The density of states near the Fermi level and maximum shift of a host atom of point defects in crystals that contain tantalum from calculation

For 11 point defects in crystals that contain tantalum, the table gives the density of states near the Fermi level and maximum shift of a host atom as calculated with PBE+D3(BJ) in the unnamed plane-wave code.

| crystal | crystal structure | defect | DOS within 0.4 eV of the Fermi level (states/eV per atom) | max. shift of a host atom (Å) |
|---|---|---|---|---|
| Ta2WMoS8 | Cm | S vacancy (site 7 of 8), cell of 23 atoms | 0.4 | 0.05 |
| TaSnSe2S2 | Pm | S-on-Se antisite (next to 2 Sn and 1 Ta), cell of 24 atoms | 0.3 | 0.08 |
| TaMoS4 | P-6m2 | S-on-Mo antisite, cell of 24 atoms | 0.5 | 0.08 |
| TaMoSe4 | P-6m2 | Ta interstitial, cell of 25 atoms | 0.4 | 0.15 |
| TaPt3Se6S2 | Pm | Pt vacancy (next to 2 S and 4 Se), cell of 35 atoms | 0.3 | 0.19 |
| TaMoTeS3 | P3m1 | Te-on-Mo antisite, cell of 24 atoms | 0.5 | 0.30 |
| TaW2SnSe3S5 | P3m1 | Se vacancy (next to 3 W), cell of 47 atoms | 0.3 | 0.38 |
| HfTaTeSe3 | Pm | Se vacancy (site 3 of 6), cell of 23 atoms | 0.5 | 0.43 |
| TaSnS4 | P2/m | Sn interstitial, cell of 25 atoms | 0.3 | 0.55 |
| Ta3NbSeS7 | P3m1 | S vacancy (site 6 of 7), cell of 35 atoms | 0.6 | 0.56 |
| Ta2PdSe3S3 | Cm | Ta vacancy (next to 4 S and 3 Se), cell of 26 atoms | 0.2 | 1.47 |

Of all entries, the Ta vacancy in Ta2PdSe3S3 has the largest maximum shift of a host atom and the S vacancy in Ta2WMoS8 the smallest maximum shift of a host atom, with 1.47 Å and 0.05 Å. The density of states near the Fermi level and the maximum shift of a host atom show no clear relation in this table.